Table of change in volume per atom and distance to the site's neighbours for point defects in crystals that contain tellurium

This entry collects change in volume per atom and distance to the site's neighbours of 15 point defects in crystals that contain tellurium, each obtained with rev-vdW-DF2 in VASP 6.6.1.

| crystal | crystal structure | defect | change in volume (%) | mean distance to neighbours (Å) |
|---|---|---|---|---|
| W4TeSe3S4 | Pm | 25% Cr | -2.33 | 2.399 |
| W4Te3Se5 | Cm | 10% P | -0.81 | 2.406 |
| In2TeSe | P6_3mc | Si-doped, cell of 32 atoms | -1.58 | 2.467 |
| Ga8Te3Se5 | P3m1 | 6.67% Sb | 0.43 | 2.624 |
| PtTe | R-3m | Sb-doped, cell of 28 atoms | -0.39 | 2.625 |
| WTeSe | P-6m2 | Nb-doped, −0.5% biaxial strain in the (0001) plane, cell of 24 atoms | 0.56 | 2.771 |
| Mo2Te2SeS | P3m1 | In-doped, cell of 24 atoms | 3.06 | 2.784 |
| W4Te3S5 | P3m1 | 11.1% Sb | -0.51 | 2.800 |
| Mo4Te5Se3 | P3m1 | In-doped, cell of 36 atoms | 2.06 | 2.880 |
| Ge2As2Te5 | P-3m1 | 25% Si | -1.64 | 2.908 |
| Te | P3_221 | 5.56% Sb | 0.04 | 2.932 |
| Cd2TeSe | P4/nmm | 6.25% Ga | -0.55 | 2.934 |
| ScGe2SbTe5 | P3m1 | 20% Cl | -1.08 | 2.964 |
| SbTe | P-3m1 | S-doped, cell of 48 atoms | -0.91 | 3.039 |
| Bi2TeI | R-3m | 6.25% Pb, −1.6% biaxial strain in the (0001) plane | -0.75 | 3.227 |

The distance to the site's neighbours of Bi2TeI with 6.25% Pb, 3.227 Å, is the largest distance to the site's neighbours listed, while that of W4TeSe3S4 with 25% Cr, 2.399 Å, is the smallest distance to the site's neighbours. The change in volume per atom and the distance to the site's neighbours show no clear relation in this table. For the 8 crystals that contain selenium, the mean distance to the site's neighbours comes to 2.658 Å, while the other crystals give 2.928 Å.